We computed the band gap, density and mean nearest-neighbour distance of 8 crystals of space group P4/mmm that contain iodine with LDA in GPAW. The values are listed below. The mean atomic mass is given for reference. It depends only on the formula and was not computed.

| crystal | band gap (eV) | density (g/cm³) | mean atomic mass (u) | mean nearest-neighbour distance (Å) |
|---|---|---|---|---|
| Na3HI2 | 3.561 | 3.0 | 54.0 | 2.60 |
| RbNaPb2I6 | 0.949 | 4.6 | 128.4 | 3.32 |
| CsSnI2Br | 0.000 | 4.7 | 117.1 | 3.17 |
| Mg2SnPI3 | 0.000 | 4.9 | 82.7 | 2.88 |
| CuI2 | 0.000 | 4.9 | 105.8 | 2.55 |
| CsPbIBr2 | 0.959 | 5.0 | 125.4 | 3.17 |
| CsPbI2Br | 0.948 | 5.1 | 134.8 | 3.23 |
| LuBi2IO4 | 1.445 | 9.5 | 98.0 | 2.39 |

Of all entries, RbNaPb2I6 shows the largest mean nearest-neighbour distance, at 3.32 Å, while LuBi2IO4 shows the smallest mean nearest-neighbour distance, at 2.39 Å. Looking down the table, one sees that the mean atomic mass mostly follows the mean nearest-neighbour distance: crystals with a larger mean nearest-neighbour distance usually have a higher mean atomic mass. The trend does not hold for Na3HI2 and LuBi2IO4. Although Na3HI2 has the larger mean nearest-neighbour distance of the two (2.60 Å against 2.39 Å), its mean atomic mass is lower than that of LuBi2IO4 (54.0 u against 98.0 u). The band gaps from LDA are, as a rule, smaller than measured band gaps. Volumes calculated with LDA are usually a little smaller than measured volumes. The densities are correspondingly slightly too high.